The following values of volume per atom and density for 18 crystals that contain phosphorus are calculated, not measured. The calculations used SevenNet-l3i5 as implemented in SevenNet. Mean atomic masses are taken from the chemical formula rather than from the calculations.

| crystal | structure | mean atomic mass (u) | volume per atom (Å³) | density (g/cm³) |
|---|---|---|---|---|
| Ni3Mo2P | P6_3/mmc | 66.49 | 12.1 | 9.130 |
| Ce2TaPO8 | Cm | 51.68 | 12.4 | 6.919 |
| TbP | rock salt | 94.95 | 23.1 | 6.828 |
| ZrVP | Pnma | 57.71 | 15.4 | 6.219 |
| In3As2P | P3m1 | 87.55 | 28.6 | 5.087 |
| GaInSbP | P3m1 | 84.32 | 28.4 | 4.938 |
| ZnSnAsP | I2_12_12_1 | 72.50 | 24.7 | 4.865 |
| Ga2PN | P3m1 | 46.11 | 16.3 | 4.710 |
| GaIn3P4 | P-43m | 67.26 | 24.9 | 4.477 |
| Ba2AsPBr2 | P1 | 90.06 | 34.1 | 4.381 |
| AlGa2InP4 | C2 | 50.64 | 22.1 | 3.797 |
| Al6Sb3As2P | Cm | 59.00 | 26.5 | 3.702 |
| RbInBP2HO9 | P-1 | 27.87 | 13.0 | 3.562 |
| GaAlP2 | P3m1 | 39.66 | 20.8 | 3.159 |
| Al4GaInP6 | C222 | 39.86 | 21.7 | 3.054 |
| MgZnSi2P3N | P1 | 31.60 | 17.6 | 2.977 |
| BP | R-3m | 20.89 | 11.7 | 2.976 |
| Al3As2PO12 | C2 | 25.21 | 14.3 | 2.935 |

Crystals with a higher mean atomic mass generally have a larger volume per atom as well, though not without exception. Ni3Mo2P and GaAlP2 run against this trend. The mean atomic mass of Ni3Mo2P is higher (66.49 u versus 39.66 u), while its volume per atom is smaller (12.1 Å³ versus 20.8 Å³). Likewise, Ce2TaPO8 has a higher mean atomic mass than MgZnSi2P3N (51.68 u and 31.60 u respectively), although its volume per atom, 12.4 Å³, is smaller than the 17.6 Å³ found for MgZnSi2P3N. With nearly identical mean atomic mass (66.49 u for Ni3Mo2P, 67.26 u for GaIn3P4), the two crystals still show a clear difference in volume per atom: 12.1 Å³ and 24.9 Å³ respectively.